Calculated defect formation energy, maximum shift of a host atom and outward shift of the neighbours for point defects in crystals that contain sulfur

This brief covers 7 point defects in crystals that contain sulfur. For each, it gives defect formation energy, maximum shift of a host atom and outward shift of the neighbours. The values come from r2SCAN+D3(BJ) calculations run in the unnamed code.

<table>
<tr><th>crystal</th><th>crystal structure</th><th>defect</th><th>defect formation energy (eV)</th><th>max. shift of a host atom (Å)</th><th>mean outward shift of neighbours (Å)</th></tr>
<tr><td>Pt3SnSe6S2</td><td>P3m1</td><td>Pt vacancy (site 1 of 3), cell of 35 atoms</td><td>4.2</td><td>0.4</td><td>0.146</td></tr>
<tr><td>Hf2TeSe2S</td><td>P3m1</td><td>Se vacancy (site 1 of 2), cell of 23 atoms</td><td>4.4</td><td>0.0</td><td>0.025</td></tr>
<tr><td>LuHS</td><td>P4/nmm</td><td>H vacancy, cell of 23 atoms</td><td>1.3</td><td>0.1</td><td>0.004</td></tr>
<tr><td>WMo3S8</td><td>Imm2</td><td>W-on-Mo antisite (site 1 of 2), cell of 24 atoms</td><td>0.2</td><td>0.0</td><td>−0.002</td></tr>
<tr><td>W3MoTe4S4</td><td>Pm</td><td>W vacancy (next to 2 Mo, 1 S and 5 Te), cell of 23 atoms</td><td>2.1</td><td>0.5</td><td>−0.010</td></tr>
<tr><td>Mo4Te3S5</td><td>P3m1</td><td>Mo vacancy (site 1 of 4), cell of 35 atoms</td><td>4.1</td><td>0.2</td><td>−0.016</td></tr>
<tr><td>TiSnSeS3</td><td>P3m1</td><td>Ti-on-Sn antisite (next to 6 S), cell of 36 atoms</td><td>−2.4</td><td>0.1</td><td>−0.088</td></tr>
</table>

In this set, the defect formation energy does not follow the maximum shift of a host atom in any clear way. The defect energies are for neutral defects. Atoms are exchanged with the pure elements.